### The mean nearest-neighbour distance and formation energy of crystals of space group P-3m1

Using the unnamed code with r2SCAN+D3(BJ)-ATM, the mean nearest-neighbour distance and formation energy were calculated for 9 crystals of space group P-3m1, and the table below gives the values. Unlike the other columns, the mean atomic mass is not calculated but follows directly from the formula.

| crystal | mean nearest-neighbour distance (Å) | formation energy (eV/atom) | mean atomic mass (u) |
|---|---|---|---|
| Bi3Te2O | 2.845 | −0.31 | 149.69 |
| CuPd3Sn4 | 2.694 | −0.39 | 107.21 |
| Zr3Mo3C2N4 | 2.240 | −0.52 | 53.46 |
| Ti3Mo3C2N4 | 2.157 | −0.73 | 42.63 |
| V2Pd3S8 | 2.180 | −0.74 | 52.12 |
| Mo2Se3S | 2.487 | −0.82 | 76.81 |
| La2YAl3O9 | 2.022 | −3.63 | 39.44 |
| LaYO3 | 2.344 | −3.77 | 55.16 |
| Y2O3 | 2.266 | −3.88 | 45.16 |

Where the mean atomic mass is higher, the mean nearest-neighbour distance is mostly larger too. For Zr3Mo3C2N4 and Y2O3 the tendency does not hold. With 53.46 u, the mean atomic mass of Zr3Mo3C2N4 is higher than the 45.16 u of Y2O3, yet its mean nearest-neighbour distance, 2.240 Å, is smaller than 2.266 Å. Bi3Te2O has the largest mean nearest-neighbour distance in the table, 2.845 Å, and La2YAl3O9 the smallest mean nearest-neighbour distance, 2.022 Å. These calculations leave open whether each crystal can be made. Several may exist only on paper.